**Ionisation energy, electron affinity and minimum direct gap of sheets that contain germanium**

For 9 sheets that contain germanium, HSE06@PBE calculations in GPAW 26.7.0 yield the ionisation energy, electron affinity and minimum direct gap shown in the table. The crystal structures come from an earlier relaxation with rev-vdW-DF2.

| crystal | form | ionisation energy (eV) | electron affinity (eV) | minimum direct gap (eV) |
|---|---|---|---|---|
| TlGeF3 | single layer | 7.1 | 1.625 | 5.511 |
| GeI2 | 3 layers | 6.1 | 3.444 | 2.779 |
| GePbS3 | 2 layers | 6.4 | 3.705 | 2.718 |
| GeS | 4 layers | 5.2 | 3.342 | 1.960 |
| Ge6Sn2Se5S3 | single layer | 4.9 | 3.399 | 1.691 |
| Ge2Bi3SbTe8 | single layer | 5.3 | 3.970 | 1.352 |
| GeSnBi4Te8 | single layer | 5.1 | 4.081 | 1.285 |
| Ge2Sb2S5 | single layer | 5.7 | 4.749 | 1.010 |
| Ge2Sb2Se5 | single layer | 5.4 | 4.543 | 0.954 |

Ge2Sb2S5 has the largest electron affinity in the table, at 4.749 eV, and TlGeF3 the smallest, at 1.625 eV. A larger minimum direct gap usually goes with a smaller electron affinity in this set. The trend fails for GeI2 against GeS: GeI2 leads in minimum direct gap (2.779 eV against 1.960 eV), but its electron affinity is larger (3.444 eV against 3.342 eV). Another exception involves GePbS3 and Ge6Sn2Se5S3. GePbS3 shows the larger minimum direct gap, 2.718 eV versus 1.691 eV, but its electron affinity of 3.705 eV is larger than the 3.399 eV of Ge6Sn2Se5S3. Averaged over the 3 crystals that contain antimony, the electron affinity is 4.421 eV. The other crystals average 3.266 eV.